### Crystals with the cubic Laves structure: lattice parameter a and bulk modulus

We report here the lattice parameter a and bulk modulus of 14 crystals with the cubic Laves structure, each calculated with PBE in VASP 6.6.1.

| crystal | a (Å) | bulk modulus (GPa) |
|---|---|---|
| LaZn2 | 8.0035 | 57.51 |
| CaIr2 | 7.5822 | 167.30 |
| NbZn2 | 7.1383 | 142.63 |
| LaMg2 | 8.7787 | 36.36 |
| YAl2 | 7.8737 | 79.97 |
| KSn2 | 9.2147 | 25.65 |
| CaAl2 | 8.0135 | 56.60 |
| MgZn2 | 7.3788 | 64.28 |
| CsBi2 | 9.8216 | 27.60 |
| CsP2 | 8.3639 | 41.39 |
| Li2Pb | 7.9872 | 24.76 |
| KPb2 | 9.6154 | 22.53 |
| TaZn2 | 7.1074 | 154.27 |
| HfZn2 | 7.3470 | 111.41 |

Of all entries, CsBi2 has the largest lattice parameter a (9.8216 Å) and TaZn2 the smallest (7.1074 Å). There is a clear tendency for the lattice parameter a to be smaller in crystals whose bulk modulus is higher.

Exceptions do occur. LaMg2 has a higher bulk modulus than Li2Pb (36.36 GPa against 24.76 GPa), yet its lattice parameter a is larger (8.7787 Å against 7.9872 Å). Likewise, CaIr2 shows a higher bulk modulus than NbZn2 (167.30 GPa and 142.63 GPa, respectively) but a lattice parameter a that is larger (7.5822 Å against 7.1383 Å). Averaged over the 5 crystals that contain zinc, the lattice parameter a is 7.3950 Å. The remaining ones average 8.5834 Å.